**Calculated band gaps of crystals of space group P3 that contain sulfur**

The band gaps of 6 crystals of space group P3 that contain sulfur were calculated with HSE06@PBE, using GPAW 26.7.0, and are collected in the table. The crystal structures had previously been relaxed with r2SCAN. The mean atomic mass is fixed by the formula and is not an output of the calculations.

```
crystal,band gap (eV),mean atomic mass (u)
Cd6Te4SeS,1.090,108.0
Tl2SnBiAsS6,1.553,91.2
Zn6Te4SeS,1.595,84.5
La6Ag2SiGeS14,3.076,66.6
Mg6Te4SeS,2.777,63.9
K2SnBiAsS6,1.874,61.2
```

The extremes of band gap are La6Ag2SiGeS14 with 3.076 eV and Cd6Te4SeS with 1.090 eV. The band gap tends to fall as the mean atomic mass rises. La6Ag2SiGeS14 and K2SnBiAsS6 go against this: La6Ag2SiGeS14 has the higher mean atomic mass (66.6 u against 61.2 u), yet its band gap is larger (3.076 eV against 1.874 eV).